The table below lists band gap and volume per atom for 6 crystals that contain scandium. All values were calculated at the PBEsol level with Quantum ESPRESSO. As usual for PBEsol, the calculated band gaps are expected to be smaller than measured values.

| crystal | structure | band gap (eV) | volume per atom (Å³) |
|---|---|---|---|
| ScTaO4 | Cmc2_1 | 3.446 | 12.62 |
| ScGa2InN4 | R3m | 1.183 | 10.62 |
| YSc5InN7 | Cm | 0.373 | 11.80 |
| MgSc2AlAg4 | P4/nmm | 0.000 | 17.81 |
| YSc3S4 | Pm-3m | 0.000 | 17.98 |
| YScN2 | Fd-3m | 0.000 | 12.70 |

The volume per atom ranges from 10.62 Å³ for ScGa2InN4 to 17.98 Å³ for YSc3S4. Crystals with a larger volume per atom tend to have a smaller band gap, though not in every case. A counterexample is ScTaO4 against ScGa2InN4: its volume per atom is larger (12.62 Å³ against 10.62 Å³), but its band gap of 3.446 eV is larger than the 1.183 eV of ScGa2InN4. For the 3 crystals in the table that contain nitrogen, the volume per atom averages 11.71 Å³. The remaining crystals average 16.14 Å³.